## Comparing densities across crystals that contain tellurium

Below are 11 crystals that contain tellurium. Their densities come from calculations with PBE, run in VASP. The mean atomic mass follows from the formula alone. No calculation of the crystal is needed for it.

| crystal | mean atomic mass (u) | density (g/cm³) |
|---|---|---|
| BeTe (Cm) | 68.3 | 4.981 |
| Mg5ZnBe4Te8Se2 (P1) | 70.1 | 4.245 |
| Ga2Te2S (P-3m1) | 85.3 | 5.362 |
| Na2Sr2Te3 (P6/mmm) | 86.3 | 3.670 |
| Zn5CdTe6 (P-4m2) | 100.4 | 5.457 |
| In3Mo3Te (Pm-3m) | 108.6 | 7.675 |
| Sn2Te3Se (P-6m2) | 116.5 | 6.677 |
| NbMo3Te8 (P-3m1) | 116.8 | 6.961 |
| MoTe2 (I4/mcm) | 117.0 | 8.589 |
| Sn2Sb2Te (Fmm2) | 121.7 | 6.605 |
| Bi6Te (P6/mmm) | 197.4 | 9.563 |

For the density, the two ends of the range are Bi6Te and Na2Sr2Te3. Bi6Te sits at the top with 9.563 g/cm³, and Na2Sr2Te3 sits at the bottom with 3.670 g/cm³. Most crystals with a higher density also have a higher mean atomic mass. This is a tendency, not a strict rule. The tendency does not hold everywhere. Take In3Mo3Te and Sn2Sb2Te. The density of In3Mo3Te is 7.675 g/cm³ and that of Sn2Sb2Te is 6.605 g/cm³, so In3Mo3Te has the higher density. Even so, the mean atomic mass of In3Mo3Te is lower than that of Sn2Sb2Te, 108.6 u compared with 121.7 u. Compare Sn2Sb2Te with In3Mo3Te. The atoms of Sn2Sb2Te are heavier, but they also occupy more space: 30.60 Å³ against 23.49 Å³. Since density is the mean atomic mass over the volume per atom, Sn2Sb2Te ends up less dense.